### Crystals of space group Pmn2_1 and their calculated volume per atom and density

This table gives the volume per atom and density of 9 crystals of space group Pmn2_1, as obtained from LDA calculations carried out in SIESTA 5.4.2. Unlike the other columns, the mean atomic mass does not come from the calculations but simply from the formula.

```
crystal     volume per atom (Å³)  mean atomic mass (u)  density (g/cm³)
PtIrSiGe                  14.911                 122.0           13.587
NiIrSi2                   12.908                  76.8            9.876
NiPdGe2                   14.260                  77.6            9.036
TiWSi2                    14.011                  72.0            8.530
Cu2HgSiTe4                27.040                 108.3            6.649
NbRuO4                    10.855                  43.0            6.577
GeSnTe2                   28.295                 111.6            6.551
Cd2TeSe                   30.478                 107.8            5.876
Li2CdGeO4                 11.264                  32.9            4.845
```

In most cases, a higher mean atomic mass goes together with a larger volume per atom. PtIrSiGe is an exception to this trend: its mean atomic mass is higher than that of Cd2TeSe (122.0 u against 107.8 u), yet its volume per atom is smaller (14.911 Å³ against 30.478 Å³).